# Crystals that contain silicon: volume per atom and density

Below are the volume per atom and density of 17 crystals that contain silicon, each calculated with rev-vdW-DF2 using CP2K 2026.2.

| crystal | volume per atom (Å³) | density (g/cm³) |
|---|---|---|
| Si5GeC4 (P3m1) | 12.666 | 3.42 |
| Si5Ge3PbC3 (P3m1) | 16.320 | 5.10 |
| Si3Ge (Imm2) | 21.125 | 3.08 |
| SiSn (zinc blende) | 28.133 | 4.33 |
| HfSi2Te8C (P3m1) | 56.369 | 3.11 |
| W2Mo2Si7Ge (P4mm) | 13.906 | 8.25 |
| Ta2Si4Ge3C3 (P3m1) | 15.379 | 6.55 |
| Pd2Si (P-62m) | 14.362 | 9.29 |
| Ti4Si3Ge (P2/m) | 15.058 | 4.80 |
| TaSi2C3 (Imm2) | 11.568 | 6.54 |
| TaSiC2 (P3m1) | 12.257 | 7.89 |
| Ti2Si (R-3m) | 17.324 | 3.96 |
| V2SiGe (Pmmm) | 13.797 | 6.10 |
| YAgSi (P-62m) | 20.023 | 6.22 |
| ZrSiSnS6 (P3m1) | 20.348 | 3.90 |
| Si2Ge (P3m1) | 21.402 | 3.33 |
| SiSeS (Ima2) | 26.550 | 2.90 |

- The density and the volume per atom tend to move in opposite directions in this table.
- I note an exception in YAgSi and Si5GeC4. The density is 6.22 g/cm³ for YAgSi and 3.42 g/cm³ for Si5GeC4, and the volume per atom is 20.023 Å³ and 12.666 Å³, so the volume per atom of YAgSi is larger.
- Why is YAgSi denser than Si5GeC4 when its volume per atom is larger? Its mean atomic mass is 74.95 u, against 26.11 u for Si5GeC4, and that higher mass is enough to outweigh the larger volume.
- The crystals that contain tantalum, 3 in number, average 6.99 g/cm³ in density, while the rest average 4.84 g/cm³.